# Computed energy above the bulk, electron affinity and band gap of sheets that contain chlorine

The table below lists the energy above the bulk, electron affinity and band gap of 6 sheets that contain chlorine, all calculated with r2SCAN+rVV10 in the unnamed plane-wave code.

```
crystal             form  energy above the bulk (J/m²)  electron affinity (eV)  band gap (eV)
LiBiBr2Cl2      5 layers                          0.24                    4.02          3.000
CrCl3           2 layers                          0.22                    4.86          2.508
CrClO           3 layers                          0.25                    4.81          1.581
CoCl2           5 layers                          0.24                    5.36          1.515
Sc2CCl2         3 layers                          0.25                    5.03          1.113
MnCl3       single layer                          0.15                    6.39          0.715
```

Crystals with a larger band gap mostly show a smaller electron affinity, with some exceptions. This does not hold for CrCl3 and CrClO. The band gap of CrCl3 is larger (2.508 eV against 1.581 eV), but its electron affinity of 4.86 eV is larger than the 4.81 eV of CrClO. Of all the entries, MnCl3 comes out with the largest electron affinity (6.39 eV) and LiBiBr2Cl2 with the smallest electron affinity (4.02 eV).